Table of net spin moment per atom and formation energy for crystals that contain molybdenum

The table lists the net spin moment per atom and formation energy of 6 crystals that contain molybdenum, calculated with PBE in CP2K.

| crystal | net moment per atom (μB) | formation energy (eV/atom) |
|---|---|---|
| Co6WMo (P-6m2) | 0.250 | −0.03 |
| HfMoSe4 (P-4m2) | 0.331 | −0.51 |
| Rb4MoS4 (P-43m) | 0.222 | −0.89 |
| TiNbMo2O8 (Pmmm) | 0.043 | −2.25 |
| La2ZnMoO6 (R-3) | 0.200 | −2.47 |
| La2MgMoO6 (R-3) | 0.200 | −2.74 |

Co6WMo shows the highest formation energy in the table (−0.03 eV/atom), while La2MgMoO6 shows the lowest formation energy (−2.74 eV/atom). On the whole, the net spin moment per atom increases with the formation energy, though the trend admits exceptions. One departure from the trend concerns TiNbMo2O8 and La2MgMoO6. The formation energy is −2.25 eV/atom for TiNbMo2O8 and −2.74 eV/atom for La2MgMoO6, while the net spin moment per atom is 0.043 μB and 0.200 μB respectively, so the net spin moment per atom of TiNbMo2O8 is smaller. The mean formation energy is −2.49 eV/atom for the 3 crystals that contain oxygen and −0.48 eV/atom for all other crystals in the table.